Computed minimum direct gaps of crystals that contain indium

In this experiment 13 crystals that contain indium were calculated with PBEsol in ABINIT, and their minimum direct gaps are set out below. Mean atomic masses were obtained from the formulae rather than computed.

| crystal | structure | minimum direct gap (eV) | mean atomic mass (u) |
|---|---|---|---|
| In8AsP7 | Cm | 0.5 | 76 |
| YIn4N5 | R-3m | 0.5 | 62 |
| GaIn3N4 | R-3m | 0.4 | 59 |
| In2O3 | R-3 | 1.1 | 56 |
| GaInN2 | R-3m | 0.6 | 53 |
| Y2Ga3InN6 | P31m | 1.2 | 49 |
| GaInO3 | P6_3/mmc | 1.8 | 47 |
| InAlN2 | I-42d | 1.4 | 42 |
| Sc2Ga3InN6 | Pm | 1.0 | 41 |
| Sc4InN5 | I4/m | 1.5 | 36 |
| Sc2AlInN4 | Cm | 1.6 | 36 |
| Al3InN4 | Pmn2_1 | 2.1 | 31 |
| Al3InO6 | R-3 | 3.8 | 29 |

Al3InO6 shows the largest minimum direct gap in the table (3.8 eV), GaIn3N4 the smallest (0.4 eV). On the whole, the mean atomic mass is lower where the minimum direct gap is larger.

A departure from this is found for Y2Ga3InN6 and Sc2Ga3InN6. Although the minimum direct gap of Y2Ga3InN6 is larger (1.2 eV versus 1.0 eV), its mean atomic mass is higher (49 u versus 41 u). Averaged over the 4 crystals that contain aluminium, the minimum direct gap is 2.2 eV, against 1.0 eV for the others.